For 7 crystals of space group Cmm2 that contain oxygen, the minimum direct gaps were calculated with PBE in CP2K. The results are given in the following table. Prior to these calculations, all structures were relaxed with LDA. The mean atomic mass is not a calculated result. It follows directly from the chemical formula.

| crystal | mean atomic mass (u) | minimum direct gap (eV) |
|---|---|---|
| SiGeSn2O8 | 38.84 | 1.7 |
| LuHf2NbO8 | 62.74 | 2.7 |
| HfSiGe2O8 | 39.99 | 2.6 |
| SiGe2SnO8 | 35.00 | 2.1 |
| Hf2NbIrO8 | 64.17 | 0.6 |
| ZrSiGe2O8 | 32.71 | 2.5 |
| ScHf2NbO8 | 51.90 | 2.7 |

From these data, no systematic connection between mean atomic mass and minimum direct gap can be identified.